## Computed lattice parameter c and mean nearest-neighbour distance of crystals of the NiAs type that contain sulfur

For 8 crystals of the NiAs type that contain sulfur we calculated the lattice parameter c and mean nearest-neighbour distance with PET-OMat-S in UPET 0.3.1, and the table collects the results.

```
crystal,c (Å),mean nearest-neighbour distance (Å)
NaS,8.2473,2.841
BaS,7.8363,3.239
ZrS,7.2368,2.653
TiS,6.5518,2.480
PdS,5.8580,2.542
PtS,5.5332,2.572
NiS,5.1807,2.375
FeS,5.1338,2.305
```

If you scan the mean nearest-neighbour distance column, the top value belongs to BaS with 3.239 Å and the bottom value to FeS with 2.305 Å. The mean nearest-neighbour distance and the lattice parameter c mostly go up together here. Where the mean nearest-neighbour distance is larger, the lattice parameter c is usually larger too. PtS and TiS go against the trend. PtS has the larger mean nearest-neighbour distance of the two (2.572 Å versus 2.480 Å), but its lattice parameter c of 5.5332 Å is smaller than the 6.5518 Å we get for TiS. The mean nearest-neighbour distance increases steadily in NiS 2.375 Å, PdS 2.542 Å, PtS 2.572 Å, where one element steps down its group in the periodic table.